The table lists the band gaps of 12 crystals that contain chlorine, calculated with HSE06 in VASP 6.6.1. All structures had previously been relaxed with PBE. The mean atomic mass is computed from the formula and is not an output of the calculations.

| crystal | structure | band gap (eV) | mean atomic mass (u) |
|---|---|---|---|
| Na5Br4Cl | I4/mmm | 5.399 | 47.0 |
| RbMgCl3 | P6_3/mmc | 6.270 | 43.2 |
| Cs2AgSbCl6 | Fm-3m | 2.308 | 70.8 |
| K2ReCl6 | Fm-3m | 2.868 | 53.0 |
| Bi4PClO4 | C2/m | 1.031 | 96.6 |
| MgH4BrClO2 | Cm | 5.696 | 19.5 |
| CsMgCl3 | P6_3/mmc | 6.484 | 52.7 |
| Na3ScCl6 | P2_1/c | 5.657 | 32.7 |
| RbKHfCl6 | F-43m | 5.454 | 57.3 |
| CsRbSnBr2Cl4 | I-4m2 | 3.235 | 71.0 |
| CsPbCl3 | Amm2 | 3.187 | 89.3 |
| CoH4BrClO2 | Cm | 4.139 | 23.4 |

Crystals with a larger band gap tend to have a lower mean atomic mass, though not without exception. CsMgCl3 is an exception to this: its band gap is larger than that of CoH4BrClO2 (6.484 eV against 4.139 eV), yet its mean atomic mass is higher (52.7 u against 23.4 u). Splitting the table, the 3 crystals that contain magnesium give a mean band gap of 6.150 eV and the others a mean of 3.698 eV.